For 15 crystals that contain antimony I computed the volume per atom and density with MACE-MPA-0 in MACE, and the results are collected in the table below.

```
crystal,structure,volume per atom (Å³),density (g/cm³)
ScTaSbP,P-6m2,19.7,8.0
Mn4CoNiCu2Sb4,I-42m,17.9,7.4
Ga4SbAs5,Cm,24.9,5.2
AlGa3SbAs2P,Cm,24.2,4.6
InSb,WC type,27.6,7.1
GaIn2SbAs2,P3m1,30.0,5.3
LiAuSb,P4/nmm,23.1,7.8
GaIn4Sb4N,Cm,29.6,5.8
NbSb2,C2/m,22.7,8.2
CrAlCuSb,P2_1,16.3,6.7
InNi2Sb,Pmma,17.6,8.3
Ga3In3Sb2N4,Cm,18.7,6.3
TaSbS5,I4mm,35.5,3.1
AlIn3Sb2As2,Pmm2,31.1,5.1
Mn2In3Rh2Sb,Pm,18.4,8.8
```

Crystals with a higher density tend to have a smaller volume per atom, though the trend is not strict. One pair that goes against the trend is NbSb2 and CrAlCuSb. The density is 8.2 g/cm³ for NbSb2 and 6.7 g/cm³ for CrAlCuSb, while the volume per atom is 22.7 Å³ and 16.3 Å³, so the volume per atom of NbSb2 is larger despite its higher density. The higher density of NbSb2 is explained entirely by its heavier atoms. Its mean atomic mass is 112.1 u, against 66.1 u for CrAlCuSb, and since density is that mass divided by the volume per atom, this outweighs the larger volume per atom of NbSb2. Splitting the table, the 4 crystals that contain arsenic come to a mean density of 5.0 g/cm³, and the others to 7.0 g/cm³. These results do not show whether each crystal can be made in practice, and some of them exist only on paper.